Table of density of states near the Fermi level, degree of spin polarisation near the Fermi level and maximum atomic spin moment for crystals that contain selenium

The table lists density of states near the Fermi level, degree of spin polarisation near the Fermi level and maximum atomic spin moment for 14 crystals that contain selenium, calculated with LDA in SIESTA 5.4.2. The crystal structures had been relaxed with PBE+D3(BJ) before these calculations. Unlike the other columns, the mean atomic mass comes from the formula and was not calculated.

| crystal | structure | mean atomic mass (u) | DOS within 0.2 eV of the Fermi level (states/eV per atom) | degree of spin polarisation (%) | max. spin moment of an atom (μB) |
|---|---|---|---|---|---|
| ReMoSe2S2 | P-6m2 | 84.0 | 0.526 | 3 | 0.2 |
| VReSe2S2 | P-6m2 | 76.5 | 0.877 | 10 | 0.3 |
| ReMo2SeS5 | P3m1 | 68.6 | 0.406 | 10 | 0.3 |
| VBiSe4 | P2/m | 96.0 | 0.508 | 41 | 0.4 |
| VSnSe2S2 | Pm | 65.3 | 0.503 | 29 | 0.6 |
| NbVSe4 | P-6m2 | 76.6 | 0.685 | 16 | 0.8 |
| VAsSe4 | P-6m2 | 73.6 | 0.462 | 21 | 0.8 |
| VBiSe4 | P-6m2 | 96.0 | 0.618 | 25 | 0.9 |
| HfVSe3S | P3m1 | 83.1 | 0.354 | 58 | 1.1 |
| VPtSe3S | P3m1 | 85.8 | 0.406 | 73 | 1.3 |
| VSnSe4 | P3m1 | 80.9 | 0.455 | 71 | 1.4 |
| VSnSe4 | P-3m1 | 80.9 | 0.466 | 71 | 1.4 |
| VPtSe4 | P-3m1 | 93.7 | 0.449 | 79 | 1.5 |
| VSn2Se6 | P-3m1 | 84.7 | 0.391 | 69 | 1.5 |

Crystals with a higher degree of spin polarisation near the Fermi level mostly have a larger maximum atomic spin moment as well. An exception appears with VPtSe3S (degree of spin polarisation near the Fermi level 73 %, maximum atomic spin moment 1.3 μB) and VSn2Se6 (degree of spin polarisation near the Fermi level 69 %, maximum atomic spin moment 1.5 μB): the crystal with the higher degree of spin polarisation near the Fermi level, VPtSe3S, has the smaller maximum atomic spin moment. Likewise, VBiSe4 (P2/m) has a higher degree of spin polarisation near the Fermi level than NbVSe4 (41 % and 16 %), but the maximum atomic spin moment of VBiSe4 (P2/m) is smaller, at 0.4 μB for VBiSe4 (P2/m) against 0.8 μB for NbVSe4.